## Computed density of states near the Fermi level and net spin moment per atom across crystals with the cubic Laves structure

For 10 crystals with the cubic Laves structure, the density of states near the Fermi level and net spin moment per atom were calculated with PBE, using FLEUR, and the results are collected in the table. The structures used here had been relaxed beforehand with a different method, PBEsol. Mean atomic masses were worked out from the formulas and do not depend on the method of calculation.

```
crystal	DOS within 0.2 eV of the Fermi level (states/eV per atom)	mean atomic mass (u)	net moment per atom (μB)
ScFe2	0.7	52.22	0.86
CeMg2	2.6	62.91	0.36
YFe2	1.0	66.87	0.98
ZrMn2	1.1	67.03	0.46
Co2Mo	1.6	71.27	0.48
LuMn2	1.3	94.95	0.15
LuFe2	0.9	95.55	0.95
TaFe2	1.3	97.55	0.76
LuCo2	1.1	97.61	0.59
TaCo2	1.4	99.61	0.15
```

If only the 4 crystals that contain iron are taken, the mean net spin moment per atom is 0.89 μB. For the crystals that remain it is 0.36 μB. The density of states near the Fermi level and the net spin moment per atom move mostly in opposite directions: a higher density of states near the Fermi level usually goes with a smaller net spin moment per atom. Co2Mo and LuMn2 go against this tendency: Co2Mo has the higher density of states near the Fermi level (1.6 states/eV per atom against 1.3 states/eV per atom), yet its net spin moment per atom is larger, 0.48 μB against 0.15 μB. A further exception is YFe2: its density of states near the Fermi level of 1.0 states/eV per atom is higher than that of ScFe2 (0.7 states/eV per atom), yet its net spin moment per atom of 0.98 μB is larger than that of ScFe2, which is 0.86 μB.